For each of 8 crystals of space group R-3c that contain oxygen, the table lists the mean nearest-neighbour distance and density. These are computed values, obtained with MACE-MPA-0 as implemented in MACE.

```
crystal	mean nearest-neighbour distance (Å)	density (g/cm³)
Hf3O	2.243	13.4
LiOsO3	1.926	8.1
PrAlO3	2.022	6.5
Zn3AgSbO6	1.978	6.1
CdSeO3	1.940	5.2
GaBO3	1.514	4.8
NiCO3	1.453	4.3
ZnSiO3	1.708	4.2
```

- The largest mean nearest-neighbour distance in the table belongs to Hf3O, at 2.243 Å. The smallest belongs to NiCO3, at 1.453 Å.
- Crystals with a larger mean nearest-neighbour distance mostly have a higher density as well.
- One exception is Zn3AgSbO6. Its mean nearest-neighbour distance is larger than that of LiOsO3 (1.978 Å against 1.926 Å), and still its density, at 6.1 g/cm³, is lower than that of LiOsO3, at 8.1 g/cm³.